For a first look at crystals of three elements, the table shows the degree of spin polarisation near the Fermi level, maximum atomic spin moment and density of states near the Fermi level of 9 of them, as calculated with RPBE in SIESTA. A different method, PBE, was used earlier to relax the crystal structures. The mean atomic mass is worked out from the formula, not from the calculations.

| crystal | mean atomic mass (u) | degree of spin polarisation (%) | max. spin moment of an atom (μB) | DOS within 0.2 eV of the Fermi level (states/eV per atom) |
|---|---|---|---|---|
| TaCrCo (P3m1) | 97.3 | 18.06 | 2.018 | 0.806 |
| TiZnSn (P6_3/mmc) | 77.3 | 37.95 | 0.849 | 0.721 |
| Co3NiCu2 (Cm) | 60.4 | 67.23 | 1.689 | 0.987 |
| MnFeNi6 (P4/mmm) | 57.9 | 43.18 | 3.456 | 0.674 |
| CaIrO3 (Cmcm) | 56.1 | 8.31 | 0.294 | 0.600 |
| Nb3Cr2N5 (C2/m) | 45.3 | 21.38 | 2.537 | 0.454 |
| CaMnSi (P4/nmm) | 41.0 | 26.14 | 2.166 | 0.692 |
| Fe3CoB4 (Pm) | 33.7 | 66.76 | 1.357 | 0.676 |
| ScMnO3 (R-3c) | 29.6 | 99.97 | 3.676 | 0.115 |

The density of states near the Fermi level runs from 0.115 states/eV per atom for ScMnO3 up to 0.987 states/eV per atom for Co3NiCu2. Crystals with a higher mean atomic mass mostly have a higher density of states near the Fermi level as well. The trend is not followed by MnFeNi6 and CaMnSi. The mean atomic mass of MnFeNi6 is higher (57.9 u, against 41.0 u for CaMnSi), while the density of states near the Fermi level of MnFeNi6, at 0.674 states/eV per atom, is lower than the 0.692 states/eV per atom of CaMnSi.